### Results for crystals that contain selenium: shear modulus, minimum direct gap, effective hole mass and Debye temperature

The table lists the shear modulus, minimum direct gap, effective hole mass and Debye temperature of 19 crystals that contain selenium. All values come from calculations with PBEsol in VASP 6.6.1.

| crystal | structure | shear modulus (GPa) | minimum direct gap (eV) | hole mass (mₑ) | elastic Debye temperature (K) |
|---|---|---|---|---|---|
| SrMgSe2 | R-3m | 30.36 | 2.225 | 0.340 | 294 |
| BPSe4 | I-4 | 20.19 | 1.478 | 0.372 | 250 |
| Mg4TeSe3 | P3m1 | 13.39 | 1.589 | 0.498 | 218 |
| Zn5Te2Se3 | Imm2 | 26.70 | 0.775 | 0.376 | 251 |
| BaTiSe3 | P3m1 | 20.22 | 0.624 | 0.817 | 219 |
| Al2AgAsSe2 | I-4m2 | 22.64 | 0.783 | 0.280 | 258 |
| LiAl3As2Se2 | P-4m2 | 24.76 | 1.758 | 0.401 | 307 |
| Al4SeS3 | Pm | 15.08 | 1.822 | 0.860 | 285 |
| Mg2SeS | P4/mmm | 49.10 | 2.214 | 0.406 | 462 |
| CdSnSeS | R3m | 25.30 | 1.201 | 0.467 | 238 |
| MgZnSe2 | Pmc2_1 | 19.36 | 1.808 | 0.378 | 247 |
| Cd5Te4Se | I-4m2 | 14.32 | 0.526 | 0.138 | 164 |
| ZnCdSe2 | Cm | 19.91 | 0.766 | 0.204 | 216 |
| NaScSe2 | R-3m | 29.67 | 1.882 | 0.354 | 312 |
| VCu3SeS3 | R3m | 26.80 | 1.350 | 0.632 | 302 |
| Zn3SeS2 | I-4m2 | 32.11 | 1.700 | 0.320 | 322 |
| Zn2SeS | P-4m2 | 31.07 | 1.545 | 0.293 | 309 |
| Zn3CdHgSe5 | Imm2 | 21.59 | 0.424 | 0.121 | 216 |
| NaAsSe2 | R3m | 23.00 | 1.233 | 0.674 | 260 |

Mg2SeS shows the highest Debye temperature in the table, at 462 K, while Cd5Te4Se shows the lowest Debye temperature, at 164 K. In most pairs of crystals, the one with the higher Debye temperature also has the higher shear modulus. Compared with CdSnSeS, Al4SeS3 has a higher Debye temperature (285 K against 238 K) and still a shear modulus that is lower (15.08 GPa against 25.30 GPa). The mean Debye temperature is 208 K for the 4 crystals that contain cadmium and 286 K for all other entries.